# Work function, mean nearest-neighbour distance and band gap of single layers

The table below lists the work function, mean nearest-neighbour distance and band gap of 11 single layers. All values were calculated with r2SCAN in GPAW 26.7.0.

```
crystal      work function (eV)  mean nearest-neighbour distance (Å)  band gap (eV)
Si                          4.7                               2.2441           0.00
LaI2                        3.8                               3.3892           0.00
Fe2SeS                      4.7                               2.1861           0.00
HfTaSe2S2                   5.1                               2.5302           0.00
ZrHfTe2S2                   5.0                               2.6609           0.00
TaMoTe4                     5.1                               2.7470           0.00
CoTe2                       5.2                               2.5409           0.00
CuI2                        6.0                               2.5596           0.00
Hf2PTe2                     5.0                               2.7275           0.00
PtS                         5.5                               2.3172           0.00
GeSn2Te4Se2                 5.4                               2.7613           0.00
```

Across the table, the work function did not follow the mean nearest-neighbour distance in any clear way. The mean nearest-neighbour distance ranged from 2.1861 Å for Fe2SeS to 3.3892 Å for LaI2.